Given below are Young's modulus, minimum optical phonon frequency and maximum zone-centre phonon frequency without LO shift of 13 crystals of space group Pm that contain sulfur, as calculated with Stillinger-Weber using LAMMPS 22 Jul 2025. The mean atomic mass is given by the chemical formula alone and was not calculated.

| crystal | Young's modulus (GPa) | mean atomic mass (u) | min. optical phonon at Γ (cm⁻¹) | max. phonon at Γ, no LO shift (cm⁻¹) |
|---|---|---|---|---|
| Hg6TeSe3S2 | 51 | 136 | 38.0 | 333 |
| Cd3HgTe3S | 54 | 119 | 53.5 | 325 |
| ZnHg3SeS3 | 68 | 105 | 56.4 | 414 |
| Cd4Hg4SeS7 | 80 | 97 | 45.0 | 371 |
| Zn3Cd3Te4S2 | 69 | 92 | 50.8 | 402 |
| Zn3CdTe3S | 66 | 90 | 56.0 | 414 |
| Cd3HgSeS3 | 86 | 89 | 67.8 | 371 |
| Zn2Cd2Se3S | 87 | 78 | 79.5 | 417 |
| Zn5Hg3S8 | 77 | 74 | 45.5 | 460 |
| Zn3HgSeS3 | 74 | 71 | 68.7 | 449 |
| Zn2Cd2SeS3 | 89 | 66 | 89.2 | 434 |
| Zn3CdSeS3 | 89 | 60 | 84.9 | 452 |
| Zn5HgS6 | 70 | 60 | 60.3 | 466 |

With almost equal mean atomic mass, 90 u for Zn3CdTe3S and 89 u for Cd3HgSeS3, the two still differ clearly in Young's modulus (66 GPa and 86 GPa). Where the mean atomic mass is higher, the Young's modulus is usually lower. Against this trend, the Young's modulus of Zn2Cd2Se3S (87 GPa) is higher than that of Zn5HgS6 (70 GPa), even though the mean atomic mass of Zn2Cd2Se3S (78 u) is higher than that of Zn5HgS6 (60 u). The tendency is also broken by Cd3HgSeS3 and Zn3HgSeS3. The mean atomic mass of Cd3HgSeS3 is higher than that of Zn3HgSeS3 (89 u compared with 71 u), yet Cd3HgSeS3 shows a higher Young's modulus (86 GPa compared with 74 GPa). Averaged over the 4 crystals that contain tellurium, the Young's modulus is 60 GPa. Over the remaining crystals it is 80 GPa.